The calculations used HSEsol as implemented in VASP 6.6.1. They were carried out for 10 crystals of three elements. The table gives the resulting band gaps. The calculations used structures relaxed earlier with PBEsol. Mean atomic masses come from the formulas alone. No calculation was needed for them.

```
crystal          structure  mean atomic mass (u)  band gap (eV)
Li2MgPb           P6_3/mmc                 61.35            0.0
Ga2CdTe4               I-4                108.89            1.8
ZrVSe4                  Pc                 76.34            0.0
AlB2N3              Cmc2_1                 15.10            6.2
TaBO4             I4_1/amd                 42.63            5.1
ZrFe2Sn            Heusler                 80.41            1.6
Na6BiSb              P-6m2                 58.59            0.5
Ca2Ta2O7             Fd-3m                 50.37            3.6
RbMgF3    cubic perovskite                 33.35            9.4
Al2CO                P-6m2                 20.49            2.9
```

In most pairs of crystals, the one with the higher mean atomic mass has the smaller band gap. Ga2CdTe4 does not fit this pattern when set beside Li2MgPb. Its mean atomic mass is higher, 108.89 u against 61.35 u. Its band gap is larger, 1.8 eV against 0.0 eV.